Density of states near the Fermi level and defect formation energy of point defects in crystals that contain molybdenum

Each of the 13 point defects in crystals that contain molybdenum in the table has its density of states near the Fermi level and defect formation energy listed, as calculated with PBEsol in the unnamed plane-wave code.

```json
[
  {"crystal": "HfMoAs2", "crystal structure": "Imm2", "defect": "O interstitial, cell of 37 atoms", "DOS within 0.4 eV of the Fermi level (states/eV per atom)": 0.3, "defect formation energy (eV)": -2.268},
  {"crystal": "Ti3Mo3P4C2", "crystal structure": "P-3m1", "defect": "P-on-C antisite, cell of 48 atoms", "DOS within 0.4 eV of the Fermi level (states/eV per atom)": 0.4, "defect formation energy (eV)": -0.851},
  {"crystal": "Ti2WMoH2", "crystal structure": "Cm", "defect": "W-on-Mo antisite, cell of 24 atoms", "DOS within 0.4 eV of the Fermi level (states/eV per atom)": 0.6, "defect formation energy (eV)": 0.107},
  {"crystal": "NiPtMo", "crystal structure": "Imm2", "defect": "Mo-on-Ni antisite, cell of 27 atoms", "DOS within 0.4 eV of the Fermi level (states/eV per atom)": 0.7, "defect formation energy (eV)": 1.103},
  {"crystal": "NbMoN2", "crystal structure": "P-6m2", "defect": "H interstitial, cell of 37 atoms", "DOS within 0.4 eV of the Fermi level (states/eV per atom)": 0.4, "defect formation energy (eV)": 1.315},
  {"crystal": "CoNi3MoSi7", "crystal structure": "R3m", "defect": "Mo-on-Si antisite (site 7 of 7), cell of 36 atoms", "DOS within 0.4 eV of the Fermi level (states/eV per atom)": 0.5, "defect formation energy (eV)": 1.327},
  {"crystal": "Mo4Te6SeS", "crystal structure": "–", "defect": "Te vacancy (site 3 of 6), sheet, cell of 23 atoms", "DOS within 0.4 eV of the Fermi level (states/eV per atom)": 0.4, "defect formation energy (eV)": 1.739},
  {"crystal": "TaWMoP3", "crystal structure": "P3m1", "defect": "W vacancy, cell of 23 atoms", "DOS within 0.4 eV of the Fermi level (states/eV per atom)": 0.4, "defect formation energy (eV)": 2.186},
  {"crystal": "TiAl6Mo", "crystal structure": "C2/m", "defect": "Al vacancy (next to 8 Al, 1 Mo and 3 Ti), cell of 23 atoms", "DOS within 0.4 eV of the Fermi level (states/eV per atom)": 0.4, "defect formation energy (eV)": 2.317},
  {"crystal": "Re3MoTe4S4", "crystal structure": "R3m", "defect": "S-on-Re antisite, cell of 48 atoms", "DOS within 0.4 eV of the Fermi level (states/eV per atom)": 0.3, "defect formation energy (eV)": 2.843},
  {"crystal": "Hf2WMoO10", "crystal structure": "Cm", "defect": "O vacancy (site 7 of 8), cell of 27 atoms", "DOS within 0.4 eV of the Fermi level (states/eV per atom)": 0.1, "defect formation energy (eV)": 3.272},
  {"crystal": "W2Mo", "crystal structure": "CdI2 type", "defect": "Mo vacancy, cell of 26 atoms", "DOS within 0.4 eV of the Fermi level (states/eV per atom)": 0.5, "defect formation energy (eV)": 3.385},
  {"crystal": "TiCo3Rh3Mo", "crystal structure": "P4mm", "defect": "Mo vacancy, cell of 31 atoms", "DOS within 0.4 eV of the Fermi level (states/eV per atom)": 1.1, "defect formation energy (eV)": 3.587}
]
```

We see no clear relation between the defect formation energy and the density of states near the Fermi level here. For the defect formation energy, the two ends of the table are the O interstitial in HfMoAs2 at −2.268 eV and the Mo vacancy in TiCo3Rh3Mo at 3.587 eV.